## Comparing band gaps among crystals of space group P2 that contain silicon

For 9 crystals of space group P2 that contain silicon, we collect here the band gaps as calculated with PBEsol using GPAW. The structures used here come from a prior relaxation with PBE. Unlike the other columns, the mean atomic mass comes from the formula alone rather than from the calculations.

| crystal | band gap (eV) | mean atomic mass (u) |
|---|---|---|
| ZrSiGeO6 | 4.462 | 31.99 |
| WSiGeO6 | 0.483 | 42.28 |
| ZrTaSi2Ge2 | 0.000 | 78.93 |
| TiSiO4 | 3.584 | 23.32 |
| TiSiSe4 | 0.496 | 65.31 |
| Zr3SiGe2O12 | 4.461 | 35.50 |
| ZrHfTiMoSi8 | 0.000 | 53.18 |
| HfNbSi2O8 | 0.000 | 37.96 |
| TiSiS4 | 0.941 | 34.03 |

Down the group, the band gap decreases step by step: TiSiO4 3.584 eV, TiSiS4 0.941 eV, TiSiSe4 0.496 eV. Broadly, crystals with a higher mean atomic mass tend to have a smaller band gap.

TiSiSe4 does not fit this tendency: its mean atomic mass is higher than that of HfNbSi2O8 (65.31 u against 37.96 u), yet its band gap is larger (0.496 eV against 0.000 eV). Splitting the table helps here: the 5 crystals that contain oxygen average 2.598 eV in band gap, the remaining ones 0.359 eV.